Table of surface energy and mean nearest-neighbour distance for films that contain silicon

Here I collect 12 films that contain silicon and give their surface energy and mean nearest-neighbour distance, each calculated with PBE using VASP.

```
crystal        crystal structure    film  surface energy (J/m²)  mean nearest-neighbour distance (Å)
CoIrSi2(010)              Pmc2_1   6.2 Å                   2.68                                 2.27
CoNiSi(100)               Pmn2_1   5.5 Å                   2.26                                 2.30
MoSi2(0001)               P6_222   6.6 Å                   2.04                                 2.52
TiNbSi2(100)                Immm   7.1 Å                   1.89                                 2.57
NiPdSi2(010)              Pmc2_1  17.8 Å                   1.70                                 2.35
TiSi2(001)                  Cmcm  12.5 Å                   1.56                                 2.48
HfNiSi2(100)              Pmn2_1   3.9 Å                   1.45                                 2.41
ZnSiN2(11-20)               P3m1   4.6 Å                   1.22                                 1.76
MgSiO3(0001)                 R-3   4.6 Å                   1.03                                 1.82
SiPbC2(11-20)             P6_3mc   8.5 Å                   0.99                                 1.95
ZrSiO4(100)                I-4m2   3.8 Å                   0.59                                 1.78
BaSi2(11-20)           CdI2 type   6.1 Å                   0.54                                 2.77
```

Knowing the surface energy of a crystal in this table tells me little about its mean nearest-neighbour distance. I find the highest surface energy for CoIrSi2(010), 2.68 J/m², and the lowest for BaSi2(11-20), 0.54 J/m².